### Crystals that contain oxygen: volume per atom and transverse speed of sound

This table holds volume per atom and transverse speed of sound for 8 crystals that contain oxygen, each obtained from LDA calculations run in VASP 6.6.1.

```
crystal                    volume per atom (Å³)  transverse speed of sound (km/s)
Ba3SnO (Pm-3m)                           30.305                              2.19
SrO (NiAs type)                          16.088                              3.14
PbZrO3 (cubic perovskite)                13.927                              3.22
CuScO2 (R-3m)                            12.231                              3.15
ZnO (P4_2/mnm)                           11.965                              2.47
Na2TaNbO6 (R3)                           11.525                              3.55
GaInO3 (R3c)                             10.747                              3.38
VAlO4 (Cmcm)                             10.487                              4.40
```

- The volume per atom ranges from 10.487 Å³ for VAlO4 to 30.305 Å³ for Ba3SnO.
- The transverse speed of sound and the volume per atom tend to move in opposite directions across the table.
- The trend breaks for PbZrO3 and ZnO. Although the transverse speed of sound of PbZrO3 is higher, at 3.22 km/s against 2.47 km/s, its volume per atom of 13.927 Å³ is larger than the 11.965 Å³ of ZnO.